The table below lists the calculated maximum shift of a host atom and maximum gap near the Fermi level of 14 point defects in crystals that contain sulfur. All values were obtained with PBE in VASP.

| crystal | crystal structure | defect | max. shift of a host atom (Å) | max. gap near the Fermi level (eV) |
|---|---|---|---|---|
| CdPb5TeS5 | Cm | Pb vacancy (site 3 of 5), cell of 23 atoms | 0.203 | 1.128 |
| Zn3TeSeS | P3m1 | Te vacancy, cell of 23 atoms | 0.566 | 0.864 |
| Bi2Sb2Te3S3 | – | Te vacancy (site 1 of 3), sheet, cell of 19 atoms | 0.591 | 0.311 |
| Al4InCuS8 | R3m | S vacancy (next to 4 Al), cell of 27 atoms | 0.348 | 0.281 |
| CsSb2S4 | P-1 | Sb vacancy (site 2 of 2), cell of 27 atoms | 1.414 | 0.795 |
| BaS2 | C2/c | Li interstitial, cell of 25 atoms | 0.347 | 0.269 |
| Pb3SeS2 | I4/mmm | Pb vacancy (next to 5 S and 1 Se), cell of 29 atoms | 0.172 | 0.749 |
| ZnIn2S4 | spinel | Zn-on-In antisite, cell of 28 atoms | 0.096 | 1.003 |
| Pb4TeSeS2 | P2/m | Pb vacancy (next to 3 S, 1 Se and 2 Te), cell of 31 atoms | 0.184 | 0.531 |
| AlGaS3 | C2/m | S vacancy (next to 1 Al and 2 Ga), cell of 29 atoms | 0.516 | 1.264 |
| Sc4Se3S3 | – | Sc vacancy (site 1 of 2), sheet, cell of 19 atoms | 0.800 | 1.262 |
| Zn2SeS | P3m1 | Zn vacancy (next to 3 S and 1 Se), +1% biaxial strain in the (0001) plane, cell of 35 atoms | 0.160 | 1.607 |
| Rb4TeS | R-3m | S vacancy, cell of 23 atoms | 0.197 | 1.176 |
| Mg3TeSeS | P3m1 | Mg vacancy (next to 1 Se and 3 Te), cell of 53 atoms | 0.363 | 1.311 |

The maximum gap near the Fermi level ranges from 0.269 eV for the Li interstitial in BaS2 to 1.607 eV for the Zn vacancy in Zn2SeS. The maximum gap near the Fermi level does not follow the maximum shift of a host atom in any evident way for this set of crystals.